## Volume per atom, bulk modulus, minimum optical phonon frequency and maximum zone-centre phonon frequency without LO shift computed for crystals of space group Amm2 that contain silicon

Below are volume per atom, bulk modulus, minimum optical phonon frequency and maximum zone-centre phonon frequency without LO shift of 18 crystals of space group Amm2 that contain silicon. All values were calculated in UPET 0.3.1 with PET-OMat-S.

```
crystal      volume per atom (Å³)  bulk modulus (GPa)  min. optical phonon at Γ (cm⁻¹)  max. phonon at Γ, no LO shift (cm⁻¹)
Ni2Pt4SiGe2                 14.51               172.2                             52.8                                378.17
ZrMoSi3Ge                   15.40               141.8                            126.9                                300.13
HfTi3Si8                    14.92               128.4                            144.9                                449.24
Zr2VRu3Si3                  15.27               187.2                            102.3                                417.50
Si2Ge3Sn2C                  22.08                63.2                             35.4                                601.15
NiPtIr2Si4                  13.55               200.0                             88.1                                414.80
Si3SnC4                     11.88               178.2                            154.6                                817.16
Ta2Co4Si3Ge                 13.08               197.7                             65.4                                523.82
Ta2SiGe3                    16.05               146.8                             91.7                                276.58
W2Si3Ge                     14.08               203.0                            137.0                                402.21
Co2Pd4Si3                   13.30               177.9                             82.7                                370.13
HfTiSi4                     15.41               127.5                            141.8                                433.34
TiMoSi3Ge                   14.28               156.6                            154.9                                340.18
Pd5IrSi2Ge                  14.86               167.9                             52.1                                390.09
NbWSi2Ge2                   15.09               164.4                            133.9                                314.76
CoNi5Si2Ge                  11.29               190.0                            134.2                                396.08
TiWSi2Ge2                   14.81               148.2                            132.7                                311.66
NbWSi4                      14.46               172.1                             93.3                                373.60
```

The largest volume per atom belongs to Si2Ge3Sn2C, at 22.08 Å³. The smallest volume per atom belongs to CoNi5Si2Ge, at 11.29 Å³. Crystals with a higher bulk modulus mostly have a smaller volume per atom. The trend does not hold for Zr2VRu3Si3 and TiMoSi3Ge. Zr2VRu3Si3 has the higher bulk modulus, 187.2 GPa against 156.6 GPa, but its volume per atom is larger, 15.27 Å³ against 14.28 Å³. Mean volume per atom: 12.56 Å³ for the 3 crystals that contain cobalt, 15.11 Å³ for the rest.